Here you will find 10 crystals of space group P3m1 that contain carbon, each with its density of states near the Fermi level and lattice parameter a as calculated in VASP at the optB88-vdW level.

| crystal | DOS within 0.2 eV of the Fermi level (states/eV per atom) | a (Å) |
|---|---|---|
| PbC5 | 0.17 | 2.72 |
| Si4GeC3 | 0.21 | 3.06 |
| Si5Ge2C3 | 0.22 | 3.10 |
| Ge2Sn5C3 | 0.24 | 3.61 |
| SiC | 0.25 | 2.77 |
| MoSi2C3 | 0.25 | 3.11 |
| WSi2C3 | 0.28 | 3.11 |
| TiWC | 0.35 | 3.01 |
| TiMoC | 0.63 | 3.01 |
| TiCrC | 0.90 | 2.92 |

Looking at the lattice parameter a, PbC5 is at the low end of the table with 2.72 Å and Ge2Sn5C3 at the high end with 3.61 Å. No clear link between the density of states near the Fermi level and the lattice parameter a shows up in these results. For the 3 crystals that contain germanium, the mean lattice parameter a is 3.26 Å, while the other crystals average 2.95 Å.